Calculated density of states near the Fermi level and density of 13 crystals that contain silicon are collected in the table. All values were obtained with rev-vdW-DF2 in VASP 6.6.1.

| crystal | structure | DOS within 0.2 eV of the Fermi level (states/eV per atom) | density (g/cm³) |
|---|---|---|---|
| NiSiBr6 | P4/mmm | 0.9 | 3.8 |
| Co2Si | P6_3/mmc | 0.9 | 7.7 |
| HfSi2 | P6/mmm | 0.5 | 8.0 |
| Nb2Si3GeC4 | R3m | 0.5 | 5.0 |
| ZrSi3Ge2C2 | R3m | 0.4 | 4.7 |
| TiVSi2Ge2 | F222 | 0.4 | 5.8 |
| Co2RuSi6 | P-3m1 | 0.4 | 5.3 |
| ZrTiSi2Ge2 | F222 | 0.4 | 5.8 |
| MgSiAsP | R3m | 0.4 | 2.9 |
| TaSi4Ge3C2 | R3m | 0.3 | 5.5 |
| HfSi2 | Cmcm | 0.2 | 8.0 |
| Si3GeSnC3 | R3m | 0.2 | 4.6 |
| Ga2CuSiO6 | P-6m2 | 0.2 | 5.0 |

The density and the density of states near the Fermi level show no clear relation in this set.